For 8 films that contain zirconium, the table gives the surface energy and work function as calculated with PBEsol in the unnamed code.

| crystal | crystal structure | film | surface energy (J/m²) | work function (eV) |
|---|---|---|---|---|
| Zr2AsN(110) | P4/mmm | 5.0 Å | 0.1 | 3.843 |
| Zr4HfSe10(0001) | R-3m | 15.0 Å | 0.7 | 4.867 |
| ZrVSe4(010) | Pc | 19.0 Å | 1.0 | 5.208 |
| Zr3C2(0001) | R-3c | 8.0 Å | 1.2 | 4.489 |
| ZrS(10-10) | NiAs type | 8.7 Å | 1.4 | 3.723 |
| Zr3AlIn2(110) | P4/mmm | 4.4 Å | 1.5 | 3.776 |
| ZrN(110) | rock salt | 14.5 Å | 2.9 | 2.859 |
| ZrTi3N4(010) | C2/m | 7.6 Å | 2.9 | 2.944 |

Crystals with a larger work function tend to have a lower surface energy. A counterexample is ZrVSe4(010), whose work function of 5.208 eV is larger than the 3.843 eV of Zr2AsN(110), while its surface energy, 1.0 J/m², is higher than the 0.1 J/m² found for Zr2AsN(110).